**Calculated minimum direct gap and electron affinity of films with (001) faces that contain oxygen**

The table lists the minimum direct gap and electron affinity of 10 films with (001) faces that contain oxygen. All values were calculated with revTPSS in VASP 6.6.1. These calculations start from structures relaxed with PBEsol.

```
crystal       crystal structure                    film  minimum direct gap (eV)  electron affinity (eV)
SnO2(001)                rutile                   8.0 Å                      0.7                   5.696
ZnSn2O5(001)               Cmcm                  15.4 Å                      1.1                   5.511
SnSO(001)                 P2_13                  11.5 Å                      1.2                   5.075
TiO2(001)              P4_2/mnm                   7.4 Å                      1.8                   3.922
MgZnO2(001)                   –  8 Å, Zn at the surface                      2.7                   3.443
LiAlO2(001)            P4_12_12                   9.4 Å                      4.0                   2.312
ZrHfO4(001)                   –   7 Å, O at the surface                      3.8                   2.041
HfO2(001)                rutile                   8.0 Å                      3.5                   1.730
Ba2ZnO3(001)               C2/c                  18.7 Å                      2.7                   1.446
Ba2HfO4(001)             I4/mmm                  13.3 Å                      3.2                   0.732
```

The minimum direct gap ranges from 0.7 eV for SnO2(001) to 4.0 eV for LiAlO2(001). The minimum direct gap and the electron affinity tend to move in opposite directions. There may be exceptions. The tendency does not hold for LiAlO2(001) and Ba2ZnO3(001). The minimum direct gap of LiAlO2(001) is 4.0 eV, that of Ba2ZnO3(001) is 2.7 eV. The electron affinity of LiAlO2(001) is 2.312 eV, that of Ba2ZnO3(001) is 1.446 eV, so it is larger for LiAlO2(001). Compare ZrHfO4(001) with Ba2HfO4(001). The minimum direct gap is 3.8 eV for ZrHfO4(001) and 3.2 eV for Ba2HfO4(001). ZrHfO4(001) thus has the larger minimum direct gap. Its electron affinity is nevertheless larger, with 2.041 eV versus 0.732 eV. This is another exception. Averaged over the 3 crystals that contain tin, the minimum direct gap is 1.0 eV. Averaged over the others, it is 3.1 eV.